We calculated the densities of states near the Fermi level of 6 crystals that contain oxygen with PBEsol, using FLEUR, and collected the results in this table. The structures used here come from an earlier relaxation with r2SCAN. No calculation is needed for the mean atomic mass, since the formula fixes it.

```
crystal    structure  mean atomic mass (u)  DOS within 0.2 eV of the Fermi level (states/eV per atom)
LaTiTeO2      P4/mmm                    69                                                       0.43
La2CuO4       I4/mmm                    58                                                       0.14
WGeO4         P4/mmm                    53                                                       0.54
Sr2TiNbO6     P4/mmm                    41                                                       0.19
Sr2Ti2O5      P4/mmm                    39                                                       0.42
LaTiAl2O6      P-3m1                    34                                                       0.38
```

Sorting by density of states near the Fermi level doesn't bring the mean atomic mass into any clear order here. Some of these crystals exist only on paper, and calculations of this kind can't say whether all of them can be made.